## Mean nearest-neighbour distance, effective hole mass and effective electron mass for a set of crystals of space group P4mm that contain oxygen

The table lists the mean nearest-neighbour distance, effective hole mass and effective electron mass of 7 crystals of space group P4mm that contain oxygen, calculated with r2SCAN in VASP.

```
crystal       mean nearest-neighbour distance (Å)  hole mass (mₑ)  electron mass (mₑ)
ZrHfSn2O6                                  2.0898             0.5                 0.3
ZrSnO3                                     2.0972             0.5                 0.3
LaLuCu2Te2O2                               2.4621             0.4                 1.5
ZrHfGe2O6                                  2.0441             0.7                 0.5
CaTiPb2O6                                  2.0712             0.7                 0.4
ZrTiGe2O6                                  1.9774             0.7                 0.4
ZrHfPb2O6                                  2.1333             0.6                 0.3
```

In most cases, the crystals with the larger effective hole mass have the smaller mean nearest-neighbour distance. One exception is ZrHfPb2O6. Its effective hole mass is larger than that of ZrHfSn2O6, 0.6 mₑ against 0.5 mₑ, but its mean nearest-neighbour distance is larger, 2.1333 Å against 2.0898 Å.

In the series ZrHfGe2O6 2.0441 Å, ZrHfSn2O6 2.0898 Å, ZrHfPb2O6 2.1333 Å, one element moves down its group and the mean nearest-neighbour distance rises at each step. The mean nearest-neighbour distance ranges from 1.9774 Å for ZrTiGe2O6 to 2.4621 Å for LaLuCu2Te2O2.

Such calculations leave open whether all of these crystals can be made. Several exist only on paper.